Crystals that contain barium: calculated band gap, mean nearest-neighbour distance, formation energy and density

The table below gives band gap, mean nearest-neighbour distance, formation energy and density for 8 crystals that contain barium. All values were obtained from PBE calculations carried out in VASP.

```
crystal                band gap (eV)  mean nearest-neighbour distance (Å)  formation energy (eV/atom)  density (g/cm³)
BaSrHfTiO6 (Amm2)                2.8                               2.1139                      −3.248            6.566
BaWF6 (Fm-3m)                    0.0                               2.0633                      −2.875            3.756
BaSnF6 (P2/m)                    1.0                               2.1825                      −2.753            4.548
Ba2Ti2SO5 (Pmm2)                 1.3                               2.1108                      −2.708            5.118
Ba3Ti2PbO9 (Amm2)                1.2                               2.1373                      −2.626            6.720
Ba3SrTa2In2O12 (I4mm)            0.8                               2.1933                      −2.603            7.227
Ba2CuSb2O6 (I4/mmm)              0.0                               2.1917                      −1.546            6.153
BaLiP (P-6m2)                    0.7                               2.8427                      −0.894            3.784
```

The highest formation energy in the table belongs to BaLiP (−0.894 eV/atom), and the lowest to BaSrHfTiO6 (−3.248 eV/atom). As a rule, though not without exceptions, the crystals with the higher formation energies also show the larger mean nearest-neighbour distances. An example that departs from the trend is BaWF6. Its formation energy of −2.875 eV/atom lies above the −3.248 eV/atom of BaSrHfTiO6, yet its mean nearest-neighbour distance is smaller: 2.0633 Å against 2.1139 Å. Averaged over the 3 crystals that contain titanium, the formation energy is −2.861 eV/atom. For the remaining crystals, the average is −2.134 eV/atom.